## Density of states near the Fermi level and work function computed for films with (110) faces that contain silicon

The density of states near the Fermi level and work function given here for 12 films with (110) faces that contain silicon are results of PBE calculations carried out with SIESTA. The calculations were based on structures previously relaxed with PBEsol.

| crystal | crystal structure | film | DOS within 0.2 eV of the Fermi level (states/eV per atom) | work function (eV) |
|---|---|---|---|---|
| BaCaSi4(110) | C222_1 | 13.0 Å | 0.33 | 2.4 |
| MgBeFe2Ni2Si2(110) | – | 8 Å, Mg at the surface | 0.58 | 3.3 |
| Ta2W3Si10(110) | – | 11 Å, Ta at the surface | 0.51 | 3.6 |
| HfTiSi2Ge2(110) | F222 | 8.6 Å | 0.52 | 3.8 |
| HfTiSi4(110) | F222 | 8.5 Å | 0.58 | 3.8 |
| TiNbSi4(110) | F222 | 6.2 Å | 0.64 | 4.0 |
| Ti2Ni3Pt3Si3Ge(110) | – | 7 Å, Ti at the surface | 0.56 | 4.1 |
| WSi2(110) | I4/mmm | 6.8 Å | 0.68 | 4.2 |
| WSiGe(110) | I4mm | 4.6 Å | 0.89 | 4.4 |
| NiPdSiGe(110) | Pmm2 | 9.3 Å | 0.27 | 4.5 |
| Ti2Si3Ge(110) | C222_1 | 17.9 Å | 0.48 | 4.6 |
| Ni2SiGe(110) | Pmm2 | 4.5 Å | 0.39 | 4.6 |

No systematic connection between the density of states near the Fermi level and the work function can be made out from the values listed. The mean density of states near the Fermi level is 0.69 states/eV per atom for the 3 crystals that contain tungsten and 0.48 states/eV per atom for all others in the table.